**Lattice parameter a and minimum direct gap of crystals of space group P3m1 that contain nitrogen**

Here, 7 crystals of space group P3m1 that contain nitrogen are listed with their lattice parameter a and minimum direct gap. Each value was computed with PBE in ABINIT.

```
crystal,a (Å),minimum direct gap (eV)
Al2GaN3,3.15,2.82
ScAlInN3,3.15,2.26
Ga2InBN4,3.17,0.88
AlBPN,3.17,1.31
Ga3InN4,3.31,0.62
ScGa2InN4,3.38,1.12
AlIn3N4,3.46,0.20
```

In most cases, a larger minimum direct gap goes with a smaller lattice parameter a. The trend does not hold for ScGa2InN4 and Ga2InBN4. ScGa2InN4 has a minimum direct gap of 1.12 eV, while Ga2InBN4 has 0.88 eV. However, ScGa2InN4 has a lattice parameter a of 3.38 Å, which is larger than the 3.17 Å of Ga2InBN4.